In the table below are the mean nearest-neighbour distance and density of states near the Fermi level of 7 crystals of two elements. These values were not taken from elsewhere but calculated by us with r2SCAN in GPAW 26.7.0. We list the mean atomic mass only for reference, since it follows from the chemical formula and not from the calculations.

```
crystal  structure  mean atomic mass (u)  mean nearest-neighbour distance (Å)  DOS within 0.2 eV of the Fermi level (states/eV per atom)
BaAu2       P6/mmm                 177.1                                 3.04                                                       0.29
KAu5        P6/mmm                 170.7                                 2.90                                                       0.21
AlAg          P2/m                  67.4                                 2.75                                                       0.31
LiAg     CsCl type                  57.4                                 2.73                                                       0.28
WSi           Cmmm                 106.0                                 2.54                                                       0.53
VNi2          Immm                  56.1                                 2.50                                                       0.82
RhGe          Pnma                  87.8                                 2.47                                                       0.46
```

Of all the entries, VNi2 shows the highest density of states near the Fermi level, namely 0.82 states/eV per atom, and KAu5 the lowest, namely 0.21 states/eV per atom. The table suggests that a higher density of states near the Fermi level goes, more often than not, with a smaller mean nearest-neighbour distance. Against this trend, BaAu2 combines a higher density of states near the Fermi level than KAu5 (0.29 states/eV per atom versus 0.21 states/eV per atom) with a mean nearest-neighbour distance that is larger (3.04 Å versus 2.90 Å).